### Computed longitudinal speed of sound, elastic constant C11 and volume per atom for crystals of space group P-3m1

The following table holds longitudinal speed of sound, elastic constant C11 and volume per atom of 13 crystals of space group P-3m1, as computed with PBE in GPAW 26.7.0.

\begin{tabular}{lrrr}
\hline
crystal & longitudinal speed of sound (km/s) & C11 (GPa) & volume per atom (Å³) \\
\hline
YSc2N3 & 8.7 & 367 & 12.5 \\
Al3NiCu2 & 6.0 & 239 & 12.9 \\
Mg2GeO4 & 6.9 & 160 & 11.5 \\
Mg3As2 & 4.9 & 97 & 21.6 \\
CdPb2Se3 & 3.2 & 73 & 27.6 \\
Mg3Sb2 & 4.0 & 72 & 26.5 \\
BaCd2Sb2 & 3.1 & 67 & 33.2 \\
K2TiF6 & 3.9 & 52 & 15.5 \\
K2SnF6 & 3.2 & 44 & 16.5 \\
Rb2SnF6 & 2.8 & 43 & 18.2 \\
Tl2SnF6 & 2.3 & 41 & 18.2 \\
TiTl2F6 & 2.3 & 39 & 17.4 \\
Rb3I2Br & 2.3 & 17 & 49.3 \\
\hline
\end{tabular}

Among these crystals, YSc2N3 shows the highest elastic constant C11 (367 GPa), while Rb3I2Br shows the lowest (17 GPa). The table shows the longitudinal speed of sound mostly following the elastic constant C11: higher elastic constant C11, higher longitudinal speed of sound.

CdPb2Se3 and K2TiF6 do not fit the tendency. With the higher elastic constant C11 (73 GPa against 52 GPa), CdPb2Se3 still has the lower longitudinal speed of sound (3.2 km/s against 3.9 km/s). The 5 crystals that contain fluorine have a mean elastic constant C11 of 44 GPa. The others average 136 GPa.